## Calculated density, isotopically pure lattice thermal conductivity at 300 K and volume per atom of crystals of space group Imm2

This section reports the density, isotopically pure lattice thermal conductivity at 300 K and volume per atom of 12 crystals of space group Imm2. The values were computed at the r2SCAN level using the unnamed plane-wave code. The mean atomic mass is determined by the formula and does not depend on the calculations. The calculations leave open whether all of these crystals can be made. Some exist only on paper.

```
crystal    mean atomic mass (u)  density (g/cm³)  lattice thermal conductivity at 300 K, single isotopes (W/(m K))  volume per atom (Å³)
AlGaInP3                   50.7              3.8                                                                35                 22.07
Ga2InP3                    57.9              4.4                                                                50                 21.95
Zn2CdS3                    56.6              4.4                                                                14                 21.33
In5AsP4                    77.3              4.9                                                                38                 26.28
Ga2Se3                     75.3              4.9                                                                 8                 25.31
Ga5SbAs4                   77.0              5.4                                                                24                 23.89
Ge5Sn                      80.3              5.4                                                                31                 24.73
Ga5Sb2As3                  81.7              5.4                                                                20                 25.07
Ga5Sb3As2                  86.4              5.5                                                                21                 26.29
YSc3InN5                   40.9              5.5                                                                 9                 12.30
Zn3Te2Se                   88.4              5.5                                                                12                 26.53
ZnCdHgTe3                 126.9              6.4                                                                 1                 32.98
```

Where the volume per atom is larger, the mean atomic mass is mostly higher too. In5AsP4 and Ga5Sb2As3 run against this tendency. In5AsP4 has the larger volume per atom (26.28 Å³ against 25.07 Å³), yet its mean atomic mass is lower (77.3 u against 81.7 u). The volume per atom ranges from 12.30 Å³ for YSc3InN5 to 32.98 Å³ for ZnCdHgTe3.